Results on band gaps for crystals that contain indium

For 9 crystals that contain indium, band gaps were calculated with the unnamed code at the HSEsol level, and the results are collected below. These results rest on structures relaxed earlier with PBE. The mean atomic mass is not a calculated result but follows from the formula.

| crystal | structure | band gap (eV) | mean atomic mass (u) |
|---|---|---|---|
| Al2Ga2InSb5 | R3m | 0.59 | 91.7 |
| In4CdAs4O | R3m | 0.00 | 88.7 |
| ZnAlInO4 | R3m | 3.36 | 38.7 |
| YSc3InN5 | R3m | 1.45 | 40.9 |
| Ga2InCuO4 | P-6m2 | 0.00 | 47.7 |
| AlInO3 | R3 | 3.82 | 38.0 |
| In2CO | P3m1 | 0.00 | 64.4 |
| YGa2InN4 | Cm | 1.52 | 49.9 |
| Ga3InSb2As2 | P3m1 | 0.00 | 89.7 |

Taking the 3 crystals that contain aluminium separately, their mean band gap is 2.59 eV, and that of the others 0.49 eV. In general, the mean atomic mass is lower where the band gap is larger, with some exceptions. For Al2Ga2InSb5 and Ga2InCuO4, things go the other way: Al2Ga2InSb5 leads in band gap with 0.59 eV against 0.00 eV, but its mean atomic mass is higher, at 91.7 u compared with 47.7 u.